### Computed mean nearest-neighbour distance and density of states near the Fermi level of selected crystals that contain sulfur

The table lists the mean nearest-neighbour distance and density of states near the Fermi level of 6 crystals that contain sulfur, calculated with r2SCAN in GPAW.

```
crystal           structure  mean nearest-neighbour distance (Å)  DOS within 0.2 eV of the Fermi level (states/eV per atom)
InS               NiAs type                                2.826                                                        0.3
ZnSnS2               P4/mmm                                2.717                                                        0.2
SrGeS3     cubic perovskite                                2.591                                                        0.5
ScP2S4I              P4/mmm                                2.426                                                        0.3
MoS2                 rutile                                2.381                                                        0.6
Cu2HgPbS4             I-42m                                2.377                                                        0.2
```

The density of states near the Fermi level and the mean nearest-neighbour distance show no consistent connection here.